**Films that contain magnesium: computed ionisation energy and band gap**

For 10 films that contain magnesium we compute the ionisation energy and band gap with LDA in GPAW. The table gives the values.

```
crystal         crystal structure                     film  ionisation energy (eV)  band gap (eV)
MgSiO3(001)                  Pnma                    7.1 Å                   6.981           3.47
MgS(10-10)               wurtzite                    3.5 Å                   6.602           3.53
MgSnO3(0001)                  R-3                   18.6 Å                   6.315           3.01
MgZn2S3(010)                   Cm                   11.5 Å                   6.143           2.55
MgZn3O4(11-20)               P3m1                    8.0 Å                   6.077           1.69
MgZnSe2(11-20)                R3m                    6.1 Å                   5.971           2.22
MgO(001)                        –    8 Å, O at the surface                   5.532           3.74
Mg4CdO5(010)                 Immm                    8.6 Å                   5.258           2.24
MgZnO2(11-20)                R-3m                    8.9 Å                   5.087           1.20
MgZn2TeS2(010)                  –  12 Å, Te at the surface                   4.723           1.10
```

In most cases a larger band gap comes with a higher ionisation energy. A comparison of MgO(001) and MgSnO3(0001) runs against this tendency. MgO(001) has the larger band gap of the two (3.74 eV against 3.01 eV), while its ionisation energy (5.532 eV) is lower than that of MgSnO3(0001) (6.315 eV). A further exception appears for Mg4CdO5(010) and MgZn3O4(11-20). Although Mg4CdO5(010) has the larger band gap, with 2.24 eV against 1.69 eV for MgZn3O4(11-20), the calculation gives Mg4CdO5(010) an ionisation energy of 5.258 eV, which is lower than the 6.077 eV of MgZn3O4(11-20).